This table contains calculated values of the density, mean nearest-neighbour distance and density of states near the Fermi level for 9 crystals that contain arsenic. The calculations were made with PBE in VASP.

```
crystal      structure  density (g/cm³)  mean nearest-neighbour distance (Å)  DOS within 0.2 eV of the Fermi level (states/eV per atom)
Ga4AsPN2          P3m1            5.133                                 2.13                                                       0.08
Ga2In3As3N2        R3m            5.626                                 2.30                                                       0.16
InPd5As         P4/mmm           10.311                                 2.62                                                       0.18
Sr2LaTaAs4        C2/m            6.181                                 2.84                                                       0.21
Si2As2O         I4/mmm            3.341                                 1.98                                                       0.24
AlInAs2N4        P-4m2            5.172                                 2.06                                                       0.29
CdGeAsP            R3m            4.739                                 2.49                                                       0.36
BaCu2As2        I4/mmm            6.545                                 2.68                                                       0.47
NaFeNiAs2        I-4m2            5.431                                 2.50                                                       0.50
```

A tendency is seen for the mean nearest-neighbour distance to be larger in crystals whose density is higher. This does not hold for InPd5As and Sr2LaTaAs4. The density of InPd5As is higher, 10.311 g/cm³ against 6.181 g/cm³, while its mean nearest-neighbour distance is smaller, 2.62 Å against 2.84 Å. The highest density in the table is found for InPd5As (10.311 g/cm³), the lowest for Si2As2O (3.341 g/cm³). The 3 crystals that contain indium have a mean density of 7.036 g/cm³, the others one of 5.228 g/cm³.